# Elastic constant C11, Young's modulus, density of states near the Fermi level and mean nearest-neighbour distance: values for crystals with the rock-salt structure that contain nitrogen

Calculations with PBEsol in the unnamed code supplied the elastic constant C11, Young's modulus, density of states near the Fermi level and mean nearest-neighbour distance shown below for 6 crystals with the rock-salt structure that contain nitrogen.

| crystal | C11 (GPa) | Young's modulus (GPa) | DOS within 0.2 eV of the Fermi level (states/eV per atom) | mean nearest-neighbour distance (Å) |
|---|---|---|---|---|
| VN | 696.56 | 456.6 | 0.82 | 2.037 |
| HfN | 638.07 | 417.6 | 0.30 | 2.251 |
| PaN | 465.86 | 252.9 | 0.63 | 2.453 |
| ScN | 429.43 | 397.9 | 0.03 | 2.233 |
| ThN | 365.60 | 234.9 | 0.47 | 2.562 |
| SnN | 215.87 | 139.1 | 0.46 | 2.418 |

On the whole, the Young's modulus is higher where the elastic constant C11 is higher. One exception is PaN: its elastic constant C11 of 465.86 GPa is higher than the 429.43 GPa of ScN, but its Young's modulus, 252.9 GPa, is lower than that of ScN, 397.9 GPa. No crystal in the table exceeds the Young's modulus of VN, which is 456.6 GPa, and none falls below that of SnN, which is 139.1 GPa.